The table lists the c-axis Drude plasma energy, lattice parameter c, mean nearest-neighbour distance and formation energy of 6 crystals of space group I4mm that contain platinum, calculated with PBEsol in VASP.

| crystal | c-axis Drude plasma energy (eV) | c (Å) | mean nearest-neighbour distance (Å) | formation energy (eV/atom) |
|---|---|---|---|---|
| AlNiPt | 5.846 | 9.336 | 2.48 | -0.65 |
| MgGa3Pt | 4.594 | 12.074 | 2.58 | -0.42 |
| SrGa3Pt | 4.810 | 10.579 | 2.65 | -0.68 |
| FeCoPt | 5.224 | 10.384 | 2.49 | -0.05 |
| BaGa3Pt | 3.981 | 10.600 | 2.70 | -0.66 |
| LaGa3Pt | 4.123 | 10.455 | 2.62 | -0.85 |

The extremes of c-axis Drude plasma energy are 5.846 eV for AlNiPt and 3.981 eV for BaGa3Pt. The mean nearest-neighbour distance and the c-axis Drude plasma energy tend to move in opposite directions. Where the mean nearest-neighbour distance is larger, the c-axis Drude plasma energy is mostly lower. Compare SrGa3Pt and MgGa3Pt. The mean nearest-neighbour distance is 2.65 Å for SrGa3Pt and 2.58 Å for MgGa3Pt, and the c-axis Drude plasma energy is 4.810 eV for SrGa3Pt and 4.594 eV for MgGa3Pt. The crystal with the larger mean nearest-neighbour distance thus has the higher c-axis Drude plasma energy, against the tendency.